Crystals of three elements: calculated density and volume per atom

Using Quantum ESPRESSO with rev-vdW-DF2, we calculated the density and volume per atom of 16 crystals of three elements, and the results are collected in the table. Values of mean atomic mass follow from the formula alone.

| crystal | structure | mean atomic mass (u) | density (g/cm³) | volume per atom (Å³) |
|---|---|---|---|---|
| ScBN2 | P-3m1 | 20.9 | 3.514 | 9.899 |
| Si3SnO6 | R3 | 29.9 | 3.758 | 13.210 |
| B3AsN2 | R32 | 22.6 | 2.805 | 13.358 |
| B5Sb3N8 | Pmm2 | 33.2 | 4.127 | 13.365 |
| IrSO | P3m1 | 80.1 | 9.251 | 14.376 |
| NaPO3 | R3m | 20.4 | 2.341 | 14.466 |
| CdPbO2 | P4/nmm | 87.9 | 8.576 | 17.020 |
| AlBP2 | Amm2 | 24.9 | 2.145 | 19.305 |
| WSnS4 | P-6m2 | 71.8 | 5.910 | 20.174 |
| WMoS6 | Amm2 | 59.0 | 4.615 | 21.233 |
| TaMoSe4 | P-6m2 | 98.8 | 7.686 | 21.343 |
| Ga2Ge2Se5 | P-3m1 | 75.5 | 5.685 | 22.054 |
| ZnSnS2 | R3m | 62.1 | 4.159 | 24.778 |
| TaSn3Se8 | C2/m | 97.4 | 6.213 | 26.035 |
| AlIn3Se4 | Cm | 85.9 | 5.000 | 28.531 |
| GeSnTe2 | P4/nmm | 111.6 | 6.147 | 30.155 |

Across the table, mean atomic mass mostly increases along with volume per atom, so a larger volume per atom tends to mean a higher mean atomic mass. For ZnSnS2 (volume per atom 24.778 Å³, mean atomic mass 62.1 u) and CdPbO2 (volume per atom 17.020 Å³, mean atomic mass 87.9 u), the tendency fails: the larger volume per atom belongs to ZnSnS2, yet its mean atomic mass is lower. At 30.155 Å³, the volume per atom of GeSnTe2 is the largest listed. ScBN2 sits at the other end with 9.899 Å³. Averaged over the 3 crystals that contain nitrogen, the volume per atom is 12.207 Å³. For the rest, it is 20.975 Å³. IrSO and NaPO3 have nearly the same volume per atom (14.376 Å³ and 14.466 Å³) but clearly different mean atomic mass: 80.1 u against 20.4 u.